The table below lists the calculated formation energy, volume per atom and density of 7 crystals that contain tellurium. All values were obtained with PET-OMat-S in UPET.

```
crystal            formation energy (eV/atom)  volume per atom (Å³)  density (g/cm³)
KY3TeSeS3 (P-6)                       -1.3914                 40.83             2.75
Zn4TeSe2S (Aem2)                      -0.6532                 24.12             4.98
Cd3Te2S (P3m1)                        -0.4836                 32.77             5.27
ZnCd4Te2Se2S (Cm)                     -0.5539                 30.03             5.31
CdSn2Te2Se (P3m1)                     -0.3394                 30.09             6.29
PtGeSb2TeSe4 (Cm)                     -0.1387                 26.66             6.61
Hg5TeSe2S2 (Imm2)                     -0.1468                 30.39             7.39
```

The values of the density span from 2.75 g/cm³, found for KY3TeSeS3, to 7.39 g/cm³, found for Hg5TeSe2S2. There is a broad tendency for the density to be higher in crystals whose formation energy is higher. Compare Cd3Te2S with ZnCd4Te2Se2S. The formation energy is higher for Cd3Te2S (-0.4836 eV/atom against -0.5539 eV/atom), but the density of Cd3Te2S is lower (5.27 g/cm³ against 5.31 g/cm³).